We ran PBE calculations in Quantum ESPRESSO on 8 point defects in crystals that contain silicon, and the table shows the resulting outward shift of the neighbours, gap between filled and empty levels and maximum shift of a host atom.

```
crystal   crystal structure                                              defect  mean outward shift of neighbours (Å)  gap between filled and empty levels (eV)  max. shift of a host atom (Å)
SiS2                  I-42d                  S-on-Si antisite, cell of 24 atoms                                 0.129                                     1.018                            0.5
SiSn3                 P-4m2  Si-on-Sn antisite (next to 4 Sn), cell of 32 atoms                                −0.175                                     0.000                            0.2
NiRuSi2              Pmn2_1                        Ru vacancy, cell of 31 atoms                                −0.106                                     0.000                            0.2
Si5GeN8                  Pm   Ge-on-Si antisite (site 5 of 5), cell of 28 atoms                                 0.079                                     3.883                            0.1
Si3Ge3N8                P-6          N vacancy (next to 3 Si), cell of 27 atoms                                −0.070                                     0.000                            0.1
SiGe2                  P3m1   Ge-on-Si antisite (site 1 of 2), cell of 24 atoms                                 0.041                                     0.322                            0.0
SiC                wurtzite                         C vacancy, cell of 35 atoms                                −0.019                                     0.000                            0.0
Mg4SiGe              P4/mmm                 Ge-on-Si antisite, cell of 24 atoms                                 0.009                                     0.082                            0.0
```

Crystals with a larger gap between filled and empty levels mostly have a larger outward shift of the neighbours as well, although the trend is not strict. One exception to this is the Ge-on-Si antisite in Si5GeN8, which has a larger gap between filled and empty levels than the S-on-Si antisite in SiS2 (3.883 eV against 1.018 eV), yet its outward shift of the neighbours of 0.079 Å is smaller than the 0.129 Å of the S-on-Si antisite in SiS2.